The table below lists band gap and electron affinity for 10 films that contain lithium, all calculated with PBEsol in CP2K 2026.2. Structures come from an earlier relaxation with r2SCAN.

```
crystal           crystal structure    film  band gap (eV)  electron affinity (eV)
LiBO2(010)                   P2_1/c   6.6 Å            5.3                   1.063
Li2SiO3(110)                 Cmc2_1  14.0 Å            4.3                   1.417
Li2CN2(100)                  I4/mmm   5.5 Å            3.5                   1.453
Li5AlO4(010)                   Pmmn   6.4 Å            3.2                   1.700
Li4PH(001)                   I4_1/a   9.0 Å            1.5                   1.946
Li5NCl2(11-20)                 R-3m   9.0 Å            1.7                   2.002
Ba2Li2CS(11-20)               P-6m2   8.3 Å            0.2                   2.067
LiNbO3(11-20)                   R3c   5.1 Å            3.6                   2.799
LiBC(11-20)                P6_3/mmc   8.2 Å            1.1                   3.555
LiGaPb2O6(10-10)              P-31m  14.0 Å            0.2                   5.992
```

The 5 crystals that contain oxygen have a mean band gap of 3.3 eV. For the others the mean is 1.6 eV. In most cases the crystal with the larger electron affinity has the smaller band gap. LiNbO3(11-20) and Li4PH(001) don't fit this. The electron affinity of LiNbO3(11-20) is larger (2.799 eV vs. 1.946 eV), but its band gap of 3.6 eV is larger than the 1.5 eV of Li4PH(001).